Crystals of the CsCl type and their mean nearest-neighbour distance, shear modulus and elastic constant C12

The table lists the mean nearest-neighbour distance, shear modulus and elastic constant C12 of 12 crystals of the CsCl type, calculated with PBE in CP2K 2026.2.

| crystal | mean nearest-neighbour distance (Å) | shear modulus (GPa) | C12 (GPa) |
|---|---|---|---|
| LiMg | 2.988 | 18.1 | 19.6 |
| ScCd | 3.070 | 31.6 | 58.6 |
| CuPd | 2.619 | 44.6 | 146.2 |
| CoGe | 2.545 | 39.0 | 111.8 |
| ScGa | 2.911 | 30.9 | 69.5 |
| CaY | 3.601 | 12.1 | 25.4 |
| TiZn | 2.727 | 43.5 | 100.5 |
| MgAg | 2.903 | 28.6 | 54.2 |
| YTl | 3.293 | 17.9 | 50.9 |
| AlPd | 2.671 | 50.8 | 136.8 |
| LiIn | 2.952 | 19.1 | 26.8 |
| MnCd | 2.882 | 19.7 | 63.8 |

The highest shear modulus in the table belongs to AlPd (50.8 GPa), the lowest shear modulus to CaY (12.1 GPa). A higher elastic constant C12 is, for most entries, accompanied by a higher shear modulus. CuPd and AlPd run counter to this tendency. With 146.2 GPa, CuPd has a higher elastic constant C12 than AlPd with 136.8 GPa, but a lower shear modulus: 44.6 GPa compared with 50.8 GPa.